The formation energy and maximum atomic spin moment given here for 8 crystals of three elements were obtained by calculation, with PBEsol as the method and VASP as the code. No calculation is needed for the mean atomic mass, since it follows from the formula alone.

\begin{tabular}{lrrrr}
\hline
crystal & structure & mean atomic mass (u) & formation energy (eV/atom) & max. spin moment of an atom (μB) \\
\hline
Al2Ni9Ge & P-3m1 & 55 & -0.4118 & 0.16 \\
LiVF4 & I4\_1md & 22 & -2.8956 & 1.87 \\
NbVO4 & P2\_1/m & 35 & -2.4919 & 1.52 \\
MgCr4O8 & R-3m & 28 & -2.0358 & 2.64 \\
ZrCrN2 & P4/mmm & 43 & -1.1772 & 2.67 \\
LaCo3Ni2 & Cmmm & 72 & -0.0805 & 1.42 \\
V6NiSi & Pm-3 & 49 & -0.3126 & 0.11 \\
CoIr2Ru2 & R3m & 129 & 0.0564 & 1.32 \\
\hline
\end{tabular}

Of the crystals in the table, CoIr2Ru2 has the highest formation energy, at 0.0564 eV/atom, and LiVF4 the lowest formation energy, at −2.8956 eV/atom. In general, a higher mean atomic mass goes along with a higher formation energy in these crystals, with some exceptions. Not every pair fits the tendency. The mean atomic mass of Al2Ni9Ge (55 u) is higher than that of V6NiSi (49 u), but the formation energy of Al2Ni9Ge, −0.4118 eV/atom, is lower than the −0.3126 eV/atom found for V6NiSi. For the 3 entries that contain nickel, the formation energy averages −0.2683 eV/atom, compared with −1.7088 eV/atom for all other entries.